For 9 crystals of space group R32 that contain beryllium, the table gives the band gap and lattice parameter a as calculated in VASP at the PBE level.

```
crystal,band gap (eV),a (Å)
Zr5Be,0.00,5.4992
ZrBe5,0.00,4.1925
Be2TlBO3F2,4.57,4.4713
KBe2BH2O3,4.81,4.4653
NaBe2BO3F2,5.64,4.4282
KBe2BCl2O3,5.67,4.4850
RbBe2BO3F2,5.94,4.4748
CsBe2BO3F2,5.94,4.4933
KBe2BO3F2,6.04,4.4585
```

The lattice parameter a does not follow the band gap in any clear way here. Not all of these crystals are necessarily possible to make, and calculations of this kind cannot decide this. Some exist only on paper.